## Change in volume per atom and distance to the site's neighbours of point defects in crystals that contain silicon

The table below collects the change in volume per atom and distance to the site's neighbours for 11 point defects in crystals that contain silicon, computed with PET-OMat-S in UPET.

```
crystal   crystal structure                                             defect  change in volume (%)  mean distance to neighbours (Å)
TiPtSi                I-4m2  12.5% Ta, −0.8% biaxial strain in the (001) plane                  0.39                             2.56
Zr5Si2C3               R-3m                         Al-doped, cell of 30 atoms                  1.09                             2.92
TiSiC2                 P3m1                                            4.17% N                 -0.51                             1.97
SiPbC2                P-4m2                         Al-doped, cell of 32 atoms                 -2.58                             2.05
Mg6SiGe2               Immm                                           12.5% Sb                  1.77                             2.93
NbSiC2                 P3m1                         Mo-doped, cell of 32 atoms                 -0.90                             2.02
Ti2Si3C5                R3m                                            16.7% P                 -0.67                             1.89
OsSi                     R3    12.5% Ir, +1% biaxial strain in the (111) plane                  0.28                             2.43
ZrTiSi2              P2_1/m    12.5% Zn, +1% biaxial strain in the (100) plane                  0.87                             2.72
Si3Pb                   R3m                                           8.33% As                  1.38                             2.65
SiGe5N8               F-43m                         Ga-doped, cell of 28 atoms                  0.93                             1.94
```

As a rough rule in this table, a larger change in volume per atom goes along with a larger distance to the site's neighbours, with some exceptions. Not every pair fits. With 0.93 %, Ga-doped SiGe5N8 has a larger change in volume per atom than Al-doped SiPbC2 (-2.58 %), and still its distance to the site's neighbours of 1.94 Å is smaller than that of Al-doped SiPbC2, 2.05 Å.